Crystals of space group I-42d: mean nearest-neighbour distance, density, effective electron mass and electronic permittivity

Below are the mean nearest-neighbour distance, density, effective electron mass and electronic permittivity of 15 crystals of space group I-42d. They were calculated with PBEsol. The program was the unnamed code.

```
crystal  mean nearest-neighbour distance (Å)  density (g/cm³)  electron mass (mₑ)  electronic relative permittivity
ScAgSe2                               2.5708             4.85               0.950                             7.536
LiYS2                                 2.4998             2.68               0.792                             4.460
Zr2HfN4                               2.0467             6.42               0.574                             7.137
CaLa2S4                               2.8666             4.72               0.542                             7.863
Hf2GeN4                               1.9203             9.16               0.489                             7.787
AgPN2                                 1.8237             6.36               0.454                             6.210
LiAlS2                                2.3001             2.08               0.427                             4.400
MgSiN2                                1.8392             3.15               0.420                             4.522
LiBS2                                 2.0478             2.35               0.412                             5.583
LiAlTe2                               2.6503             4.07               0.382                             6.287
AgBSe2                                2.2096             6.18               0.366                             9.406
LiGaS2                                2.3126             2.96               0.333                             5.040
LiInS2                                2.4291             3.44               0.287                             5.133
NaGaS2                                2.3999             2.89               0.274                             4.729
NaInS2                                2.5382             3.20               0.269                             4.639
```

No crystal in the table has an electronic permittivity above that of AgBSe2, which is 9.406. None has an electronic permittivity below that of LiAlS2, which is 4.400. In most cases, the crystal with the higher electronic permittivity also has the higher density.

LiBS2 and MgSiN2 form an exception. LiBS2 has the higher electronic permittivity of the two, with 5.583 against 4.522. Its density, however, is lower, with 2.35 g/cm³ against 3.15 g/cm³. CaLa2S4 and Hf2GeN4 have nearly the same electronic permittivity, 7.863 and 7.787. Their density differs clearly, with 4.72 g/cm³ against 9.16 g/cm³. The 3 crystals that contain silver have a mean electronic permittivity of 7.717. The remaining crystals have a mean of 5.632.